### Computed elastic constant C44 and Debye temperature for a set of crystals that contain titanium

The table below lists the elastic constant C44 and Debye temperature of 14 crystals that contain titanium, as calculated with EAM in LAMMPS 22 Jul 2025.

| crystal | C44 (GPa) | elastic Debye temperature (K) |
|---|---|---|
| TiW2 (I4/mmm) | 133.58 | 371.41 |
| TiMo3 (P4/mmm) | 106.39 | 455.12 |
| Ti2NiCu (P4/nmm) | 77.64 | 333.21 |
| Ti2CuAg (P3m1) | 32.57 | 294.92 |
| TiAg3 (P4/mmm) | 45.48 | 237.75 |
| TiAlCu (P3m1) | 28.69 | 346.70 |
| TiCoPtMo (F-43m) | 76.46 | 262.07 |
| TiAl2Cu (R3m) | 27.41 | 356.49 |
| TiCuW (P4/nmm) | 90.99 | 347.59 |
| TiNi (CsCl type) | 92.59 | 362.64 |
| Ti2Al3 (R-3m) | 16.98 | 322.12 |
| Ti4W5 (P-3m1) | 87.92 | 372.52 |
| TiTaMo2 (Heusler) | 100.63 | 373.78 |
| TiMo3 (Pm-3n) | 92.53 | 470.72 |

Across the table, crystals with a higher Debye temperature mostly have a higher elastic constant C44 as well, although the link is not strict. Not every pair fits the tendency. The Debye temperature of TiAl2Cu (356.49 K) is higher than that of TiCoPtMo (262.07 K), but the elastic constant C44 of TiAl2Cu, 27.41 GPa, is lower than the 76.46 GPa found for TiCoPtMo. If the crystals that contain molybdenum are taken separately, their 4 values of Debye temperature average 390.42 K, whereas the others average 334.53 K.